# Calculated change in volume per atom and substitution energy for point defects in crystals that contain gallium

The table below gives the change in volume per atom and substitution energy of 8 point defects in crystals that contain gallium, calculated with MACE-MPA-0+D3(BJ) in MACE.

| crystal | crystal structure | defect | change in volume (%) | substitution energy (eV) |
|---|---|---|---|---|
| Ga4TeSe3 | P3m1 | Br-doped, +2.4% biaxial strain in the (0001) plane, cell of 32 atoms | -0.19 | -0.044 |
| Ga3InSe4 | P3m1 | Zn-doped, cell of 32 atoms | -0.55 | 0.242 |
| Ga3AlAs4 | Pm | Si-doped, cell of 32 atoms | -1.09 | 0.567 |
| Ga3InP4 | P-43m | Co-doped, cell of 32 atoms | -2.20 | 0.948 |
| GaInSeS | R3m | As-doped, cell of 28 atoms | 0.31 | 1.508 |
| GaSe | P-6m2 | Ag-doped, cell of 32 atoms | 1.62 | 2.026 |
| YGa4InN6 | P3m1 | C-doped, cell of 36 atoms | 0.56 | 2.106 |
| GaInO3 | R32 | Pb-doped, cell of 40 atoms | 2.87 | 2.883 |

On balance, a larger change in volume per atom goes with a higher substitution energy in this set. One departure from the trend involves Br-doped Ga4TeSe3 and Co-doped Ga3InP4. The change in volume per atom is -0.19 % for Br-doped Ga4TeSe3 and -2.20 % for Co-doped Ga3InP4, whereas the substitution energy is -0.044 eV and 0.948 eV respectively, so the substitution energy of Br-doped Ga4TeSe3 is lower despite its larger change in volume per atom. At 2.883 eV, the substitution energy of Pb-doped GaInO3 exceeds that of every other entry, and at -0.044 eV, the substitution energy of Br-doped Ga4TeSe3 is below all the rest.

All defects are taken as neutral, with energies referred to exchange of atoms with the pure elements.